### Screening films with (100) faces by ionisation energy, band gap and electron affinity

This screening covered 10 films with (100) faces. Their ionisation energy, band gap and electron affinity were computed with SCAN in VASP and are collected in the table. Before these calculations, all structures were relaxed with a different method, PBE.

| crystal | crystal structure | film | ionisation energy (eV) | band gap (eV) | electron affinity (eV) |
|---|---|---|---|---|---|
| Na3HF2(100) | C2/m | 10.0 Å | 4.725 | 4.15 | 0.58 |
| CsCSN(100) | – | 8 Å, S at the surface | 5.674 | 4.64 | 1.03 |
| BaBrCl(100) | P4/nmm | 4.9 Å | 7.744 | 5.83 | 1.92 |
| YAl3N4(100) | C2/m | 19.8 Å | 3.742 | 1.39 | 2.35 |
| ZrHfO4(100) | I-4m2 | 8.1 Å | 7.061 | 4.40 | 2.66 |
| LiBeAs(100) | P4/nmm | 5.6 Å | 4.448 | 0.74 | 3.71 |
| Sn2SeS(100) | Pmn2_1 | 8.2 Å | 5.265 | 1.14 | 4.12 |
| ZnAs(100) | Pbca | 8.6 Å | 5.263 | 1.00 | 4.27 |
| Si5Ge2C(100) | I-4 | 10.5 Å | 5.027 | 0.53 | 4.50 |
| GeO2(100) | rutile | 20.1 Å | 8.716 | 2.02 | 6.70 |

On the whole, the larger the band gap, the smaller the electron affinity. The rule does not hold for every pair. Although GeO2(100) has the larger band gap (2.02 eV, compared with 0.74 eV for LiBeAs(100)), its electron affinity of 6.70 eV is larger than the 3.71 eV of LiBeAs(100). BaBrCl(100) has the largest band gap in the set, at 5.83 eV, while the smallest band gap belongs to Si5Ge2C(100), at 0.53 eV.